## Calculated Fermi velocity, density of states near the Fermi level, lattice parameter a and density for crystals of space group P4mm

We calculated the Fermi velocity, density of states near the Fermi level, lattice parameter a and density of 13 crystals of space group P4mm with r2SCAN, using GPAW, and collect the values below. These results say nothing about whether every crystal here can be made. Some of them exist only on paper.

| crystal | mean Fermi velocity (×10⁵ m/s) | DOS within 0.2 eV of the Fermi level (states/eV per atom) | a (Å) | density (g/cm³) |
|---|---|---|---|---|
| NiPtSi2 | 5.99 | 0.2 | 3.29 | 9.806 |
| Al2CuPt | 8.44 | 0.3 | 2.81 | 9.034 |
| NaGaTeSe | 8.17 | 0.3 | 3.45 | 5.055 |
| TiAlNiRu | 4.10 | 0.3 | 3.05 | 7.303 |
| AlCoIrW | 5.07 | 0.4 | 2.79 | 14.548 |
| Al2CuIr | 4.41 | 0.4 | 3.22 | 9.356 |
| AlCoCuW | 4.02 | 0.5 | 2.80 | 10.886 |
| ScTaZnPt | 4.04 | 0.6 | 3.27 | 11.805 |
| TaAlNiRu | 3.56 | 0.8 | 3.00 | 10.929 |
| HfTaZnPt | 4.10 | 0.8 | 3.42 | 15.010 |
| ZrTaZnPt | 4.12 | 0.9 | 3.45 | 12.714 |
| TiTaZnPt | 3.79 | 0.9 | 3.36 | 12.752 |
| TiCu2W | 2.29 | 1.1 | 3.15 | 10.663 |

- In most pairs of crystals, the one with the higher Fermi velocity has the lower density of states near the Fermi level.
- Compare ZrTaZnPt and AlCoCuW: the Fermi velocity is 4.12 ×10⁵ m/s for ZrTaZnPt and 4.02 ×10⁵ m/s for AlCoCuW, while the density of states near the Fermi level is 0.9 states/eV per atom and 0.5 states/eV per atom. Against the tendency, the density of states near the Fermi level of ZrTaZnPt is higher.
- With Fermi velocities of 4.10 ×10⁵ m/s and 4.12 ×10⁵ m/s, TiAlNiRu and ZrTaZnPt are close in Fermi velocity. Their densities of states near the Fermi level differ clearly, at 0.3 states/eV per atom and 0.9 states/eV per atom.
- Averaged over the 3 crystals that contain titanium, the Fermi velocity is 3.39 ×10⁵ m/s. The remaining crystals average 5.19 ×10⁵ m/s.
- Each step in TiTaZnPt 3.79 ×10⁵ m/s, ZrTaZnPt 4.12 ×10⁵ m/s, HfTaZnPt 4.10 ×10⁵ m/s takes one element one period further down its group, yet the Fermi velocity goes up at some steps and down at others.